Calculated effective electron mass and band gap for crystals of two elements

For 11 crystals of two elements, the table gives the effective electron mass and band gap as calculated in FLEUR MaX-R8.1 at the PBE+SOC level. The geometries used here come from earlier relaxations with PBEsol. Mean atomic masses need no calculation of the kind above. They are read off the chemical formula.

```
crystal            electron mass (mₑ)  band gap (eV)  mean atomic mass (u)
CsBr (rock salt)                 0.37          4.297                   106
RbBr (rock salt)                 0.37          4.211                    83
CdS (zinc blende)                0.13          1.129                    72
CaBr2 (Pnnm)                     0.81          4.436                    67
SrS (rock salt)                  0.41          2.401                    60
KBr (rock salt)                  0.38          4.331                    60
CdF2 (fluorite)                  0.38          3.072                    50
ZrO2 (P4_2/nmc)                  0.78          4.076                    41
GeO2 (rutile)                    0.23          1.623                    35
Mg3P2 (P-3m1)                    0.34          1.199                    27
BeS (zinc blende)                0.37          3.067                    21
```

Of all entries, CaBr2 has the largest effective electron mass (0.81 mₑ) and CdS the smallest effective electron mass (0.13 mₑ). There is a tendency for the band gap to be larger when the effective electron mass is larger. The tendency does not hold for SrS and CsBr. Although SrS has a larger effective electron mass (0.41 mₑ against 0.37 mₑ), its band gap of 2.401 eV is smaller than the 4.297 eV of CsBr.